We calculated the band gaps of 10 crystals of four elements. The method was G0W0@PBE. The calculations ran in VASP. The structures used here come from an earlier relaxation with LDA. Note the difference between the columns. The mean atomic mass follows from the formula, not from the calculations.

| crystal | mean atomic mass (u) | band gap (eV) |
|---|---|---|
| GaB2PN2 (P3m1) | 25 | 1.5 |
| YScGa2N4 (P2/m) | 41 | 2.3 |
| KLaTi2O6 (P4/mmm) | 37 | 3.4 |
| NaTi2BiO6 (P4mm) | 42 | 4.0 |
| Sr2NbAlO6 (P4/mmm) | 39 | 2.3 |
| MgZn2CdO4 (P4/mmm) | 41 | 1.4 |
| BaSrZr2O6 (P4/mmm) | 50 | 4.7 |
| Ba2TiSnO6 (Fm-3m) | 54 | 4.9 |
| MgHf2ZnO6 (R3) | 54 | 6.4 |
| YScInN3 (P3m1) | 48 | 2.0 |

Crystals with a higher mean atomic mass mostly have a larger band gap as well. The tendency does not hold for YScInN3 and KLaTi2O6. The mean atomic mass of YScInN3 is 48 u, that of KLaTi2O6 is 37 u. The band gap of YScInN3 is 2.0 eV, that of KLaTi2O6 is 3.4 eV, so it is smaller for YScInN3. 3 crystals in the table contain nitrogen. Their mean band gap is 1.9 eV. The mean for the others is 3.9 eV.